Surface energy and maximum atomic spin moment of films with (100) faces

The surface energy and maximum atomic spin moment of 9 films with (100) faces are given in the table. All of them were obtained from calculations with PBE in VASP 6.6.1.

```
crystal         crystal structure    film  surface energy (J/m²)  max. spin moment of an atom (μB)
MgCu2O3(100)                 Pmmn   6.1 Å                  0.794                               0.4
TiTaO4(100)                 I-4m2   7.9 Å                  0.697                               0.6
Ni2Pd(100)                   Immm   5.3 Å                  1.898                               0.8
TiVO4(100)                   Cmmm   6.5 Å                  0.152                               1.0
CaTiBePb2(100)             P4/nmm   4.5 Å                  0.671                               1.2
Co2Cu(100)                 I4/mmm   6.4 Å                  2.090                               1.8
TaVO4(100)                   Cmmm  13.2 Å                  0.855                               1.9
FeNi6(100)                   C2/m  12.4 Å                  2.179                               2.7
Mn2AlB2(100)                 Cmmm   8.7 Å                  3.107                               2.9
```

The surface energy is highest for Mn2AlB2(100) (3.107 J/m²) and lowest for TiVO4(100) (0.152 J/m²). The surface energy and the maximum atomic spin moment mostly move together in this table, with a higher surface energy usually meaning a larger maximum atomic spin moment.

Compare MgCu2O3(100) with TiVO4(100): the surface energy is 0.794 J/m² for MgCu2O3(100) and 0.152 J/m² for TiVO4(100), so MgCu2O3(100) has the higher surface energy. Even so, its maximum atomic spin moment of 0.4 μB is smaller than the 1.0 μB of TiVO4(100). If you separate out the 4 crystals that contain oxygen, their mean surface energy is 0.624 J/m², compared with 1.989 J/m² for the rest.